# Change in volume per atom and distance to the site's neighbours of point defects in crystals that contain sulfur

The table below gives change in volume per atom and distance to the site's neighbours for 15 point defects in crystals that contain sulfur, calculated with PET-OMat-S+D3(BJ) using UPET.

| crystal | crystal structure | defect | change in volume (%) | mean distance to neighbours (Å) |
|---|---|---|---|---|
| SnS2 | CdI2 type | Ga-doped, cell of 27 atoms | -1.00 | 2.5057 |
| W3MoSe3S5 | Cm | 20% P | -0.98 | 2.4499 |
| HfS3 | P2_1/m | V-doped, +1.5% biaxial strain in the (001) plane, cell of 32 atoms | -0.80 | 2.5051 |
| HfSeS | P3m1 | 8.33% Cl | -0.74 | 2.6738 |
| ZrHfSeS3 | P3m1 | As-doped, cell of 24 atoms | 0.06 | 2.6849 |
| WS2 | R3m | Cl-doped, cell of 48 atoms | 0.12 | 2.4804 |
| PtSnS4 | P-3m1 | Sb-doped, cell of 24 atoms | 0.20 | 2.6399 |
| GaIn3S4 | P3m1 | 6.25% Cl | 0.60 | 2.6662 |
| CaLa2S4 | I-42d | Se-doped, cell of 28 atoms | 0.83 | 3.1133 |
| In4Se3S | C2/m | 6.25% Pb | 0.95 | 2.8098 |
| ZnCdSeS | Pmm2 | Cl-doped, cell of 32 atoms | 1.40 | 2.7195 |
| Sb2SeSI2 | Pmc2_1 | Bi-doped, cell of 24 atoms | 1.61 | 2.9899 |
| ZrSn3Se4S4 | P3m1 | Bi-doped, cell of 36 atoms | 2.02 | 2.9945 |
| GaInS2 | P6_3mc | 12.5% Pb | 2.32 | 2.7398 |
| LiGaS2 | R3m | 12.5% Br | 7.04 | 2.6665 |

Across the table, a larger distance to the site's neighbours tends to go with a larger change in volume per atom. Se-doped CaLa2S4 and LiGaS2 with 12.5% Br are an example where the tendency fails: the distance to the site's neighbours of Se-doped CaLa2S4 is larger (3.1133 Å against 2.6665 Å), and still its change in volume per atom, 0.83 %, is smaller than the 7.04 % found for LiGaS2 with 12.5% Br. The change in volume per atom ranges from -1.00 % for Ga-doped SnS2 to 7.04 % for LiGaS2 with 12.5% Br.